Calculated with PBE in VASP 6.6.1, the formation energy, density and mean nearest-neighbour distance of 16 crystals that contain silicon are set out below. Unlike the other values, the mean atomic mass is fixed by the formula and was not calculated.

```
crystal             formation energy (eV/atom)  density (g/cm³)  mean atomic mass (u)  mean nearest-neighbour distance (Å)
SiSnPb4 (P3m1)                           0.316              7.1                 162.6                                 2.86
Si6GeSn (P1)                             0.083              3.3                  45.0                                 2.40
TaNb2WSi4 (R3m)                          0.011              8.2                  82.9                                 2.53
Ni2WMoSi8 (C222)                        -0.032              6.5                  51.8                                 2.55
Ga3Ir4Si (Im-3m)                        -0.335             14.8                 125.8                                 2.64
Co3RuSi8 (Pm-3m)                        -0.399              5.2                  41.9                                 2.34
Ba3Cd3SiGe2 (R32)                       -0.425              5.5                 102.5                                 3.00
ZrTa3Si4 (Pm)                           -0.523              9.7                  93.3                                 2.53
Ti3Ta3Si2B (P-62m)                      -0.558              9.1                  83.7                                 2.54
Zr4Si3Ge (P2/m)                         -0.580              5.8                  65.2                                 2.73
Co2PdIrSi4 (Pm)                         -0.582              8.3                  66.1                                 2.31
HfSi4GeN8 (R3m)                         -0.726              5.9                  34.0                                 1.87
SiAs2O7 (P6_3/m)                        -1.526              3.6                  29.0                                 1.72
Cd2SiSnO6 (R3)                          -1.595              6.5                  46.8                                 1.94
SiGe3O8 (Cc)                            -1.847              5.6                  31.2                                 1.84
Si3CO8 (Fmm2)                           -2.232              2.0                  18.7                                 1.51
```

The mean nearest-neighbour distance ranges from 1.51 Å for Si3CO8 to 3.00 Å for Ba3Cd3SiGe2. Crystals with a higher mean atomic mass tend to have a larger mean nearest-neighbour distance as well. Compare ZrTa3Si4 with Zr4Si3Ge: the mean atomic mass is 93.3 u for ZrTa3Si4 and 65.2 u for Zr4Si3Ge, so higher for ZrTa3Si4, whereas the mean nearest-neighbour distance of ZrTa3Si4, 2.53 Å, is smaller than that of Zr4Si3Ge, 2.73 Å. Whether every crystal listed here can actually be made is not established by these calculations. Some are known only on paper.